**Longitudinal speed of sound, Debye temperature, elastic constant C13 and minimum optical phonon frequency of crystals of space group R-3m**

SevenNet-l3i5 calculations in SevenNet give the longitudinal speed of sound, Debye temperature, elastic constant C13 and minimum optical phonon frequency of the 17 crystals of space group R-3m listed here.

```
crystal     longitudinal speed of sound (km/s)  elastic Debye temperature (K)  C13 (GPa)  min. optical phonon at Γ (cm⁻¹)
CsBiF4                                   3.373                            203         25                            −95.9
KBiF4                                    3.700                            257         21                             13.5
KBiO2                                    4.022                            283         31                            −75.8
LaTaTe2O2                                4.308                            231         89                             39.7
Sn2SeO3                                  4.418                            311         48                             43.3
MgPtO2                                   4.752                            341        113                            114.7
Re2W3                                    4.843                            287        223                            106.4
Al2Cu3Ru3                                4.891                            258        102                             68.2
Fe6SiSn                                  5.186                            337         97                             97.5
Ta2Al3Co                                 5.359                            387        113                             70.2
Mn3Fe3Ge2                                5.849                            425        122                             84.1
ZrHf3N4                                  5.915                            464        192                             82.1
Nb2CoNiSi2                               6.013                            353        145                            115.7
GeSnN2                                   6.408                            409        167                           −107.9
Zr3Hf2CN4                                6.685                            532        178                             80.4
Mg2ScGa3O8                               7.245                            567         89                            117.0
Zr4SiO10                                 7.326                            468        201                           −425.6
```

The elastic constant C13 mostly rises with the longitudinal speed of sound: a higher longitudinal speed of sound tends to mean a higher elastic constant C13. One exception is Mg2ScGa3O8. Its longitudinal speed of sound is higher than that of Re2W3, 7.245 km/s against 4.843 km/s, but its elastic constant C13 is lower, 89 GPa against 223 GPa. Where the table shows a negative frequency, read it as an imaginary frequency: the structure is not stable in this form.